Comparison of minimum direct gap and minimum optical phonon frequency across crystals of three elements

Each row gives the calculated minimum direct gap and minimum optical phonon frequency for one of 10 crystals of three elements. The calculations used PBE+D3(BJ), run in SIESTA.

<table>
<tr><th>crystal</th><th>structure</th><th>minimum direct gap (eV)</th><th>min. optical phonon at Γ (cm⁻¹)</th></tr>
<tr><td>Mg3Zn2Se5</td><td>Immm</td><td>0.69</td><td>-35.02</td></tr>
<tr><td>Al2SbAs</td><td>P3m1</td><td>0.41</td><td>53.65</td></tr>
<tr><td>RbK5Br6</td><td>C2/m</td><td>4.51</td><td>54.69</td></tr>
<tr><td>Ga2SbP</td><td>P-4m2</td><td>0.18</td><td>64.51</td></tr>
<tr><td>Li5BrCl4</td><td>I4/mmm</td><td>6.26</td><td>68.61</td></tr>
<tr><td>Mg2PCl</td><td>R3m</td><td>0.35</td><td>70.58</td></tr>
<tr><td>Mg2BiCl</td><td>R3m</td><td>0.24</td><td>75.01</td></tr>
<tr><td>BaLiP</td><td>P-62m</td><td>0.72</td><td>77.06</td></tr>
<tr><td>Al3As2N</td><td>I-4m2</td><td>0.30</td><td>77.30</td></tr>
<tr><td>NaMgAs</td><td>P4/nmm</td><td>1.15</td><td>119.45</td></tr>
</table>

At the two ends of the range in minimum direct gap stand Li5BrCl4, with 6.26 eV, and Ga2SbP, with 0.18 eV. The data give no clear trend of minimum optical phonon frequency with minimum direct gap.

Imaginary phonon frequencies are listed here as negative values. A structure with one or more of them is not stable in this form.